For 7 films with (001) faces that contain selenium, the band gap, surface energy, work function and density of states near the Fermi level given here were calculated with r2SCAN, using VASP 6.6.1.

| crystal | crystal structure | film | band gap (eV) | surface energy (J/m²) | work function (eV) | DOS within 0.2 eV of the Fermi level (states/eV per atom) |
|---|---|---|---|---|---|---|
| CuPSe(001) | Pnma | 8.0 Å | 0.000 | 1.1 | 5.19 | 0.56 |
| Ta4InTe4Se4(001) | F-43m | 16.5 Å | 0.000 | 0.2 | 4.85 | 0.42 |
| Ni3Se4(001) | C2/m | 10.5 Å | 0.000 | 0.9 | 5.40 | 0.66 |
| Pd4Se(001) | P-42_1c | 11.3 Å | 0.000 | 1.3 | 4.72 | 0.59 |
| ThBiSe(001) | P4/nmm | 8.7 Å | 0.000 | 0.7 | 3.26 | 0.51 |
| YSe(001) | rock salt | 11.4 Å | 0.000 | 0.5 | 2.81 | 0.46 |
| PdSe2(001) | Pa-3 | 9.3 Å | 0.000 | 0.3 | 4.97 | 0.41 |

Pd4Se(001) shows the highest surface energy in the table (1.3 J/m²), while the lowest belongs to Ta4InTe4Se4(001) (0.2 J/m²). As a rule, though with some exceptions, the crystals with the higher surface energies also have the higher densities of states near the Fermi level. CuPSe(001) goes against this trend. Its surface energy is higher than that of Ni3Se4(001), 1.1 J/m² against 0.9 J/m². Yet its density of states near the Fermi level is lower, 0.56 states/eV per atom against 0.66 states/eV per atom.